### Longitudinal speed of sound and bulk modulus in a set of crystals that contain tungsten

The table below gives the longitudinal speed of sound and bulk modulus of 10 crystals that contain tungsten, calculated with SevenNet-l3i5 in SevenNet.

<table>
<tr><th>crystal</th><th>structure</th><th>longitudinal speed of sound (km/s)</th><th>bulk modulus (GPa)</th></tr>
<tr><td>Co12W</td><td>Im-3</td><td>5.0</td><td>207.0</td></tr>
<tr><td>Ti2NbCo8W</td><td>Pmm2</td><td>5.6</td><td>206.1</td></tr>
<tr><td>WMoN2</td><td>P3m1</td><td>6.2</td><td>349.9</td></tr>
<tr><td>TaWMoAsP2</td><td>Cm</td><td>5.2</td><td>182.6</td></tr>
<tr><td>WSeO6</td><td>P4mm</td><td>5.3</td><td>85.3</td></tr>
<tr><td>TaW3Si6Ge2</td><td>C2/m</td><td>5.8</td><td>213.5</td></tr>
<tr><td>In3WMo2O12</td><td>C2/m</td><td>6.2</td><td>172.2</td></tr>
<tr><td>WMoC</td><td>R3m</td><td>5.2</td><td>239.6</td></tr>
<tr><td>Ta3W3C2N</td><td>P3</td><td>4.7</td><td>245.6</td></tr>
<tr><td>WSiC2</td><td>Pm</td><td>6.3</td><td>257.3</td></tr>
</table>

Within this set, knowing the longitudinal speed of sound of a crystal says little about its bulk modulus. The highest bulk modulus in the table belongs to WMoN2 (349.9 GPa). The lowest bulk modulus belongs to WSeO6 (85.3 GPa).